## Effective electron mass and band gap computed for crystals that contain lead

Using GPAW 26.7.0 at the TASK level, we obtain the effective electron mass and band gap for 7 crystals that contain lead. The table below summarizes them. Before these calculations, we relax the crystal structures with rev-vdW-DF2. The column of mean atomic masses follows from the formulas and owes nothing to the calculations.

```json
[
  {"crystal": "ZnPbNCl", "structure": "P3m1", "electron mass (mₑ)": 0.382, "mean atomic mass (u)": 80.5, "band gap (eV)": 2.8},
  {"crystal": "CdPbSe2", "structure": "P3m1", "electron mass (mₑ)": 0.414, "mean atomic mass (u)": 119.4, "band gap (eV)": 1.7},
  {"crystal": "MgPbSe2", "structure": "P3m1", "electron mass (mₑ)": 0.521, "mean atomic mass (u)": 97.4, "band gap (eV)": 1.6},
  {"crystal": "ZnPbSe2", "structure": "P3m1", "electron mass (mₑ)": 0.421, "mean atomic mass (u)": 107.6, "band gap (eV)": 1.4},
  {"crystal": "Pb2SeS", "structure": "P4/nmm", "electron mass (mₑ)": 0.197, "mean atomic mass (u)": 131.4, "band gap (eV)": 1.3},
  {"crystal": "HgPbSe2", "structure": "P3m1", "electron mass (mₑ)": 0.358, "mean atomic mass (u)": 141.4, "band gap (eV)": 1.1},
  {"crystal": "Pb4TeSeS2", "structure": "Pmm2", "electron mass (mₑ)": 0.752, "mean atomic mass (u)": 137.4, "band gap (eV)": 0.9}
]
```

For the effective electron mass, Pb4TeSeS2 marks the upper end of the table at 0.752 mₑ, and Pb2SeS marks the lower end at 0.197 mₑ. The effective electron mass does not follow the mean atomic mass in any evident way here. We see a steady fall in the effective electron mass when a single element moves down its group: ZnPbSe2 0.421 mₑ, CdPbSe2 0.414 mₑ, HgPbSe2 0.358 mₑ.